### Survey of band gaps in crystals of two elements

This table brings together the band gaps of 13 crystals of two elements. The numbers come from calculations with HSEsol in VASP. Before these calculations, all structures had been relaxed with r2SCAN. The mean atomic mass in the table is not a calculated result but follows directly from each formula.

```
crystal,mean atomic mass (u),band gap (eV)
NaN3 (C2/m),16.3,5.30
TiO2 (rutile),26.6,3.25
BaTe (rock salt),132.5,2.24
CdS (wurtzite),72.2,2.06
CsSb (P2_12_12_1),127.3,1.07
Si5Ge3 (Cmm2),44.8,0.88
ScN (rock salt),29.5,0.84
Si5Sn3 (Cmm2),62.1,0.25
Mg2Ge (P4/nmm),40.4,0.00
GaSb (I-4m2),95.7,0.00
Hf3Si2 (P4/mbm),118.3,0.00
SiS2 (Fd-3m),30.7,0.00
WO2 (rutile),71.9,0.00
```

There is no clear link between the band gap and the mean atomic mass in these results.